I computed the net spin moment per atom and density of 8 crystals of space group P4/mmm at the revTPSS level with VASP 6.6.1, and the table below summarizes the values.

| crystal | net moment per atom (μB) | density (g/cm³) |
|---|---|---|
| TiMo | 0.144 | 7.48 |
| FeRe2SnC | 0.289 | 14.10 |
| NbVN2 | 0.296 | 7.09 |
| NiPd | 0.561 | 10.85 |
| TaCrN2 | 0.604 | 10.97 |
| Mn2FeSnC | 0.653 | 8.69 |
| Fe3Co2Pt | 2.052 | 11.18 |
| Fe3Co2Pd | 2.053 | 9.16 |

The smallest net spin moment per atom in this set is that of TiMo (0.144 μB), and the largest is that of Fe3Co2Pd (2.053 μB). Within this set, the density and the net spin moment per atom vary without any evident connection.